**Computed c-axis Drude plasma energy, volume per atom, density of states near the Fermi level and minimum optical phonon frequency of crystals that contain phosphorus**

The table below lists the c-axis Drude plasma energy, volume per atom, density of states near the Fermi level and minimum optical phonon frequency of 8 crystals that contain phosphorus, all calculated with PBEsol in VASP.

| crystal | c-axis Drude plasma energy (eV) | volume per atom (Å³) | DOS within 0.2 eV of the Fermi level (states/eV per atom) | min. optical phonon at Γ (cm⁻¹) |
|---|---|---|---|---|
| CrP2 (P6/mmm) | 8.343 | 12.53 | 1.0 | -189.3 |
| Ta2AsP (P-6m2) | 2.442 | 16.26 | 0.2 | 154.1 |
| AlWPC (P3m1) | 8.008 | 14.99 | 0.5 | 116.7 |
| ZnCu2P2 (I4/mmm) | 4.738 | 14.25 | 0.3 | -58.8 |
| TaP (WC type) | 2.514 | 15.50 | 0.2 | 346.9 |
| Ga2AsP (R-3m) | 7.881 | 17.56 | 0.5 | 100.5 |
| ReP2 (P6_3/mmc) | 6.338 | 15.40 | 0.4 | 103.8 |
| GaInP2 (R-3m) | 7.069 | 18.36 | 0.5 | 113.1 |

There is a general tendency here: where the density of states near the Fermi level is higher, the c-axis Drude plasma energy is usually higher as well. The c-axis Drude plasma energy ranges from 2.442 eV for Ta2AsP up to 8.343 eV for CrP2.

Where a phonon frequency in the table is negative, it is really imaginary, so the structure in question is not stable in this form.